## Crystals of space group Cmcm: formation energy, maximum atomic spin moment and band gap on the k-point mesh

We consider here 16 crystals of space group Cmcm, whose formation energy, maximum atomic spin moment and band gap on the k-point mesh were computed with PBE+U in VASP and are listed in the table that follows. Zero stands for any gap under 0.1 eV. Unlike the other columns, the mean atomic mass is fixed by the formula alone and was not calculated.

```
crystal,formation energy (eV/atom),mean atomic mass (u),max. spin moment of an atom (μB),gap on the k-point mesh (eV)
Eu2GdVC7,0.17,54.20,6.89,0.0
LiGdF4,-3.99,40.03,6.84,7.2
SrGdBrO2,-3.22,71.35,6.84,2.5
Rb2EuIn7,-0.24,112.66,6.76,0.0
EuGaSn,-0.57,113.46,6.75,0.0
VMnTlF7,-2.83,44.32,4.66,1.7
VFe2O5,-1.96,30.33,4.29,1.4
LiMn2O2F3,-2.57,25.73,3.85,1.6
KZrFeF7,-3.50,31.92,3.80,4.1
Na4CrAuO5,-1.63,38.27,2.89,1.0
Co2SbAsO6,-1.57,41.05,2.72,2.7
NaMnPbO4,-1.62,49.87,2.01,0.6
CsNiSnF7,-2.72,44.33,1.85,3.6
Tl2NiF5,-2.05,70.31,1.78,0.0
V2CuAgO6,-1.59,36.93,0.66,0.0
VTl3F8,-2.49,68.01,0.00,0.9
```

- As far as these crystals are concerned, the mean atomic mass and the maximum atomic spin moment seem to vary independently.
- Consider SrGdBrO2 and Tl2NiF5. Their mean atomic masses are nearly equal, 71.35 u against 70.31 u, whereas their maximum atomic spin moments, 6.84 μB against 1.78 μB, are not.
- Those crystals that contain gadolinium, 3 in number, average 6.86 μB in maximum atomic spin moment, whereas the rest average 3.23 μB.

Not all of these crystals need be obtainable in practice, and calculations of this sort cannot settle the matter. Some exist only on paper.